The table below gives the band gaps of 9 crystals of four elements, calculated with PBE0@PBE in GPAW. Before these calculations, the structures had been relaxed with r2SCAN, which is not the method used for the values here. Do not confuse the mean atomic mass with the calculated values. It is taken from the formula.

| crystal | mean atomic mass (u) | band gap (eV) |
|---|---|---|
| Cs2NaAlF6 (Fm-3m) | 43.0 | 10.0 |
| Cs2RbBiF6 (Fm-3m) | 67.4 | 6.9 |
| LaCBrN2 (P2_1/m) | 51.8 | 6.0 |
| BaCaZr2O6 (Fm-3m) | 45.6 | 5.8 |
| NaLaZr2O6 (Fm-3m) | 44.0 | 5.5 |
| LaAl2BiO6 (I-42m) | 49.8 | 4.6 |
| Cs2AgBiCl6 (Fm-3m) | 79.5 | 3.6 |
| LaHfNO2 (Pmma) | 72.7 | 3.2 |
| Cd4TeSeS2 (Pmm2) | 90.0 | 1.9 |

As a rule, the crystals with a larger band gap have a lower mean atomic mass, though the rule is not strict. A counterexample is Cs2RbBiF6, which has a larger band gap than NaLaZr2O6 (6.9 eV against 5.5 eV) and still a mean atomic mass that is higher (67.4 u against 44.0 u). Of all the crystals listed, Cs2NaAlF6 has the largest band gap (10.0 eV) and Cd4TeSeS2 the smallest (1.9 eV).